**Crystals of space group Pnnm: refractive index and lattice parameter a**

Each row is one of 7 crystals of space group Pnnm. The columns give the refractive index and lattice parameter a. These are calculated values (r2SCAN+D4, the unnamed code).

```json
[
  {"crystal": "CaBr2", "long-wavelength refractive index": 1.7, "a (Å)": 6.53},
  {"crystal": "GaS", "long-wavelength refractive index": 2.5, "a (Å)": 5.27},
  {"crystal": "CaF2", "long-wavelength refractive index": 1.4, "a (Å)": 5.16},
  {"crystal": "GaSe", "long-wavelength refractive index": 2.7, "a (Å)": 5.78},
  {"crystal": "AlSe", "long-wavelength refractive index": 2.5, "a (Å)": 5.84},
  {"crystal": "CaI2", "long-wavelength refractive index": 1.9, "a (Å)": 7.08},
  {"crystal": "CaCl2", "long-wavelength refractive index": 1.6, "a (Å)": 6.19}
]
```

In this table, refractive index and lattice parameter a show no clear relation. The lattice parameter a is largest for CaI2 (7.08 Å) and smallest for CaF2 (5.16 Å). Group the crystals by whether they contain calcium. The 4 that do have a mean lattice parameter a of 6.24 Å. Those that do not have a mean of 5.63 Å.